# A survey of crystals of space group R-3m by calculated minimum direct gap and effective hole mass

For 9 crystals of space group R-3m, the minimum direct gap and effective hole mass listed here were calculated with GLLB-SC, using GPAW. Prior to the calculations, r2SCAN was used to relax the crystal structures. Mean atomic masses are taken from the formula rather than from the calculations.

```
crystal  mean atomic mass (u)  minimum direct gap (eV)  hole mass (mₑ)
TaCuN2                     68                    2.164           0.425
TlBiSe2                   143                    0.795           0.199
MgCN2                      16                    7.227           1.536
InTlS2                     96                    2.013           0.339
CaP2C                      29                    1.635           0.347
CaAs2C                     50                    1.334           0.288
B6Sb                       27                    3.241           0.514
ZnSiN2                     30                    4.478           0.670
HfGe5N8                    47                    1.996           0.479
```

As a rule, the minimum direct gap tends to be larger where the effective hole mass is larger. One exception is CaP2C: its effective hole mass is larger than that of InTlS2 (0.347 mₑ against 0.339 mₑ), yet its minimum direct gap, 1.635 eV, is smaller than that of InTlS2, 2.013 eV. On average, the effective hole mass is 0.777 mₑ for the 4 crystals that contain nitrogen, against 0.337 mₑ for the rest. With 1.536 mₑ, MgCN2 has the largest effective hole mass in the table, and TlBiSe2 has the smallest, at 0.199 mₑ.